**Crystals that contain oxygen: band gaps**

The table lists the band gaps of 10 crystals that contain oxygen, calculated with PBE+SOC in the unnamed code. The column of mean atomic mass is derived from the formula of each crystal rather than calculated.

<table>
<tr><th>crystal</th><th>structure</th><th>mean atomic mass (u)</th><th>band gap (eV)</th></tr>
<tr><td>BaSnO3</td><td>cubic perovskite</td><td>61</td><td>0.48</td></tr>
<tr><td>GeO2</td><td>rutile</td><td>35</td><td>1.91</td></tr>
<tr><td>KTaO3</td><td>cubic perovskite</td><td>54</td><td>2.02</td></tr>
<tr><td>MnO2</td><td>CdI2 type</td><td>29</td><td>2.15</td></tr>
<tr><td>SrO</td><td>zinc blende</td><td>52</td><td>2.48</td></tr>
<tr><td>BiOF</td><td>P4/nmm</td><td>81</td><td>2.81</td></tr>
<tr><td>CdAl2O4</td><td>spinel</td><td>33</td><td>2.90</td></tr>
<tr><td>BaZrO3</td><td>cubic perovskite</td><td>55</td><td>3.21</td></tr>
<tr><td>LaAlO3</td><td>cubic perovskite</td><td>43</td><td>3.49</td></tr>
<tr><td>ZrO2</td><td>P4_2/nmc</td><td>41</td><td>4.06</td></tr>
</table>

ZrO2 has the largest band gap (4.06 eV) and BaSnO3 the smallest (0.48 eV). A clear trend of the mean atomic mass with the band gap is not found for these crystals.